Table of formation energy, mean nearest-neighbour distance and density: crystals of space group P4mm

For 7 crystals of space group P4mm, VASP calculations at the PBE level give the formation energy, mean nearest-neighbour distance and density shown below. Mean atomic masses are fixed by the formulas and need no calculation.

```
crystal       mean atomic mass (u)  formation energy (eV/atom)  mean nearest-neighbour distance (Å)  density (g/cm³)
CuAgIrRu                    116.18                        0.15                                2.660           13.251
W2Mo2Si7Ge                   69.07                       −0.36                                2.610            8.278
Al7Co2Cu3Ru2                 49.97                       −0.45                                2.540            6.401
AgBiO2                       87.21                       −0.58                                2.291            8.872
SrHfSb2Te2                  127.47                       −0.73                                3.081            7.325
MgCd2SnO4                    53.98                       −1.26                                2.158            5.849
BaTiO3                       46.64                       −3.10                                2.093            5.735
```

Of all entries, SrHfSb2Te2 has the largest mean nearest-neighbour distance (3.081 Å) and BaTiO3 the smallest (2.093 Å). As mean nearest-neighbour distance rises, mean atomic mass mostly rises too. Against this tendency, the mean nearest-neighbour distance of W2Mo2Si7Ge exceeds that of AgBiO2 (2.610 Å against 2.291 Å), while its mean atomic mass is lower: 69.07 u against 87.21 u.